This table gives the formation energy and volume per atom of 7 crystals of space group Pmmm that contain platinum, as obtained from PBE calculations carried out in Quantum ESPRESSO 7.5.

```
crystal	formation energy (eV/atom)	volume per atom (Å³)
Ti4Al7Pt	-0.530	15.8
TiTaPtRu	-0.571	15.7
MnNiPdPt	-0.244	13.9
CoNiPt2	-0.104	13.4
Cu3Pt	-0.098	12.9
MnFe2Ni7Pt2	-0.171	12.1
MnFeNi5Pt	-0.156	12.0
```

- Among the crystals in the table, Ti4Al7Pt has the largest volume per atom (15.8 Å³) and MnFeNi5Pt has the smallest volume per atom (12.0 Å³).
- In most cases, a larger volume per atom goes together with a lower formation energy.
- The trend does not hold for CoNiPt2 and MnFe2Ni7Pt2. Although CoNiPt2 has the larger volume per atom of the two (13.4 Å³ against 12.1 Å³), its formation energy is higher than that of MnFe2Ni7Pt2 (-0.104 eV/atom against -0.171 eV/atom).
- The mean volume per atom is 12.8 Å³ for the 4 crystals that contain nickel and 14.8 Å³ for all other entries.